## Films that contain oxygen and their surface energy and minimum direct gap

The following table gives surface energy and minimum direct gap for 12 films that contain oxygen. Each value is a calculated one. The method is PBE, and the program is Quantum ESPRESSO.

| crystal | crystal structure | film | surface energy (J/m²) | minimum direct gap (eV) |
|---|---|---|---|---|
| VAlO4(100) | I-4m2 | 7.4 Å | 0.07 | 1.44 |
| ZrTiPb2O6(010) | Amm2 | 4.0 Å | 0.88 | 1.59 |
| SnSiO4(110) | I4_1/amd | 11.6 Å | 0.94 | 1.76 |
| Sc4Se2SO3(100) | C2 | 4.4 Å | 0.25 | 1.77 |
| MgZnO2(11-20) | P-6m2 | 7.0 Å | 1.03 | 2.30 |
| AlGaO3(100) | C2/m | 5.2 Å | 0.57 | 2.39 |
| AlBiO3(11-20) | R3c | 5.4 Å | 0.72 | 2.47 |
| LaGaO3(11-20) | R-3c | 8.4 Å | 0.88 | 2.66 |
| Li2O(111) | antifluorite | 8.0 Å | 0.54 | 2.93 |
| Ta2O5(010) | Cmmm | 6.6 Å | 0.63 | 2.97 |
| KCaCO3F(11-20) | P-6m2 | 12.9 Å | 0.42 | 3.97 |
| YTaO4(010) | P2/c | 5.5 Å | 0.53 | 4.70 |

The minimum direct gap and the surface energy show no clear relation in this table. With 1.76 eV and 1.77 eV, SnSiO4(110) and Sc4Se2SO3(100) hardly differ in minimum direct gap. In surface energy they clearly do, with 0.94 J/m² and 0.25 J/m². The surface energy ranges from 0.07 J/m² for VAlO4(100) to 1.03 J/m² for MgZnO2(11-20).